### Crystals of space group P-4m2: bulk modulus and longitudinal speed of sound

Here are bulk modulus and longitudinal speed of sound for 7 crystals of space group P-4m2. None of these are measured. They were calculated with MACE-MPA-0 in MACE. The mean atomic mass does not depend on the method. It follows from the formula.

| crystal | bulk modulus (GPa) | mean atomic mass (u) | longitudinal speed of sound (km/s) |
|---|---|---|---|
| GeSnPb2 | 28.9 | 151 | 2.4 |
| ZnHgTeS | 43.8 | 106 | 3.1 |
| MgHgS2 | 51.6 | 72 | 3.9 |
| Zr2AlBiTe2 | 79.3 | 112 | 4.3 |
| Zn3CdO4 | 114.7 | 47 | 5.2 |
| AlInP2 | 86.9 | 51 | 6.2 |
| Hf4Si2GeSnO16 | 202.0 | 51 | 6.5 |

As a rule, a higher bulk modulus comes with a higher longitudinal speed of sound. The rule is not strict. Compare Zn3CdO4 with AlInP2. Zn3CdO4 has the higher bulk modulus: 114.7 GPa against 86.9 GPa. Its longitudinal speed of sound is lower, though: 5.2 km/s against 6.2 km/s. The bulk modulus ranges from 28.9 GPa for GeSnPb2 to 202.0 GPa for Hf4Si2GeSnO16.